# Computed density of states near the Fermi level, change in volume per atom and substitution energy for a set of point defects in crystals that contain gold

Calculations with r2SCAN in the unnamed code supply the density of states near the Fermi level, change in volume per atom and substitution energy of the 7 point defects in crystals that contain gold shown below.

| crystal | crystal structure | defect | DOS within 0.4 eV of the Fermi level (states/eV per atom) | change in volume (%) | substitution energy (eV) |
|---|---|---|---|---|---|
| LaNiAuSn2 | Cmme | As-doped, cell of 30 atoms | 0.40 | -1.10 | -0.29 |
| ThAl2Au2 | P4/nmm | Cd-doped, cell of 30 atoms | 0.36 | 0.86 | 1.67 |
| K2AuBr4 | P4/mmm | Ca-doped, cell of 28 atoms | 0.28 | -2.23 | -1.60 |
| ThAu | Cmcm | Ba-doped, cell of 24 atoms | 1.00 | 2.31 | 0.58 |
| TiAu | P4/nmm | Pt-doped, cell of 32 atoms | 0.55 | -0.31 | -0.77 |
| LaAu | Cmcm | Ag-doped, −0.5% biaxial strain in the (001) plane, cell of 24 atoms | 0.74 | 0.24 | 1.28 |
| AgAu3 | Cu3Au type | Cu-doped, cell of 32 atoms | 0.27 | -0.91 | 0.21 |

Of the crystals in the table, Cd-doped ThAl2Au2 has the highest substitution energy, at 1.67 eV, and Ca-doped K2AuBr4 the lowest, at -1.60 eV. In general, a higher substitution energy is accompanied by a larger change in volume per atom, though the relation is not strict. The tendency does not hold for As-doped LaNiAuSn2 and Pt-doped TiAu. With a substitution energy of -0.29 eV, As-doped LaNiAuSn2 lies above Pt-doped TiAu at -0.77 eV, yet the change in volume per atom of As-doped LaNiAuSn2 is smaller, with -1.10 % against -0.31 %.

Each defect is taken to be neutral. In computing its energy, atoms are exchanged with the pure elements.